Data for crystals with the Heusler structure: calculated lattice parameter a, Debye temperature and elastic constant C44

The table below lists the lattice parameter a, Debye temperature and elastic constant C44 of 17 crystals with the Heusler structure. All values were calculated with PET-OMat-S in UPET.

```
crystal   a (Å)  elastic Debye temperature (K)  C44 (GPa)
Al2CoCu  5.8320                            464     106.75
TiMn2Mo  5.9468                            499      79.48
Al2CoAg  6.0679                            342      70.00
Mn2ReSn  6.0773                            253      64.70
V2WMo    6.1550                            299      35.13
MgNi2Sb  6.1722                            300      65.02
FeRu2Sn  6.2289                            384     101.97
Ti2RuMo  6.2400                            361      42.27
NbRuMo2  6.3379                            379      87.69
Ti2AlMo  6.3526                            381      58.24
LuMnRh2  6.3883                            301      67.25
LiIn2Rh  6.5260                            253      58.50
Li2LaPb  7.1321                            225      21.45
KNa2P    7.2693                            277      12.36
KNa2As   7.4473                            231      12.31
Ac2ZnGe  7.7898                            172      23.96
KNa2Sb   7.8102                            209      14.27
```

Broadly, the Debye temperature follows the elastic constant C44: a higher elastic constant C44 mostly goes with a higher Debye temperature. LuMnRh2 and Ti2AlMo show an exception. The elastic constant C44 is higher for LuMnRh2 (67.25 GPa, against 58.24 GPa for Ti2AlMo), yet the Debye temperature of LuMnRh2 is lower: 301 K against 381 K. The series KNa2P 12.36 GPa, KNa2As 12.31 GPa, KNa2Sb 14.27 GPa replaces one element by the next member of its group at each step. The elastic constant C44 does not move the same way throughout. A mean elastic constant C44 of 12.98 GPa is found for the 3 crystals that contain sodium, against 63.03 GPa for all other crystals in the table. The highest elastic constant C44 in the table belongs to Al2CoCu (106.75 GPa). The lowest elastic constant C44 belongs to KNa2As (12.31 GPa).